**Crystals that contain copper compared by volume per atom and effective hole mass**

The table below gives the volume per atom and effective hole mass of 6 crystals that contain copper, calculated with rSCAN in GPAW. One column is not a result of the calculations at all: the mean atomic mass is given by the formula.

\begin{tabular}{lrrrr}
\hline
crystal & structure & mean atomic mass (u) & volume per atom (Å³) & hole mass (mₑ) \\
\hline
Cu3SbS4 & I-43m & 55 & 17.9 & 1.5 \\
TaCu3S4 & P-43m & 62 & 20.8 & 0.8 \\
CuBr & zinc blende & 72 & 22.8 & 0.6 \\
TaCu3Se4 & P-43m & 86 & 22.8 & 0.6 \\
CuI & zinc blende & 95 & 27.7 & 0.5 \\
TaCu3Te4 & P-43m & 110 & 26.5 & 0.4 \\
\hline
\end{tabular}

The effective hole mass runs from 0.4 mₑ for TaCu3Te4 up to 1.5 mₑ for Cu3SbS4. In most cases, going to a crystal with a larger effective hole mass brings a lower mean atomic mass. Going down a group changes one element at a time in TaCu3S4 0.8 mₑ, TaCu3Se4 0.6 mₑ, TaCu3Te4 0.4 mₑ, and the effective hole mass decreases at every step.